We list below the density and volume per atom of 13 crystals with the hcp structure. None of these numbers is measured: all come from PBE calculations run in ABINIT.

\begin{tabular}{lrr}
\hline
crystal & density (g/cm³) & volume per atom (Å³) \\
\hline
Dy & 8.2 & 33.03 \\
Re & 20.7 & 14.95 \\
Ru & 12.2 & 13.78 \\
Os & 22.1 & 14.28 \\
V & 6.1 & 13.87 \\
Pd & 11.5 & 15.38 \\
Pb & 10.8 & 31.82 \\
Be & 1.9 & 7.93 \\
Sb & 7.4 & 27.37 \\
Zn & 7.2 & 15.01 \\
Ge & 6.3 & 19.22 \\
Tl & 10.8 & 31.46 \\
Mn & 8.5 & 10.75 \\
\hline
\end{tabular}

The volume per atom is largest for Dy, at 33.03 Å³, and smallest for Be, at 7.93 Å³. The density and the volume per atom do not appear to be related in any clear way here. We use the relation density = mean atomic mass / volume per atom. Taking the mass in u and the volume in Å³, we multiply by 1.6605 to express the density in g/cm³.